For 7 crystals that contain sulfur, the band gap, density and effective electron mass were calculated with PBE, using GPAW. The values are collected below.

| crystal | band gap (eV) | density (g/cm³) | electron mass (mₑ) |
|---|---|---|---|
| Ge4Se5S3 (C2) | 1.80 | 3.874 | 1.69 |
| TlAu3S2 (C2/m) | 0.76 | 8.752 | 0.26 |
| KNaH2S2 (Pccm) | 2.98 | 1.427 | 0.43 |
| RbMg2AsS (I-4m2) | 0.86 | 2.576 | 0.16 |
| ZnCdHg2S4 (Cm) | 0.35 | 5.903 | 0.06 |
| ZnIn2S4 (spinel) | 1.14 | 4.554 | 0.11 |
| K2S (antifluorite) | 2.33 | 1.765 | 0.36 |

The largest band gap in the set belongs to KNaH2S2 at 2.98 eV, the smallest to ZnCdHg2S4 at 0.35 eV. As a tendency, the crystals with the higher densities are those with the smaller band gaps, with some exceptions. Ge4Se5S3 and RbMg2AsS go the other way. Although the density of Ge4Se5S3 is higher (3.874 g/cm³ versus 2.576 g/cm³), its band gap of 1.80 eV is larger than the 0.86 eV found for RbMg2AsS.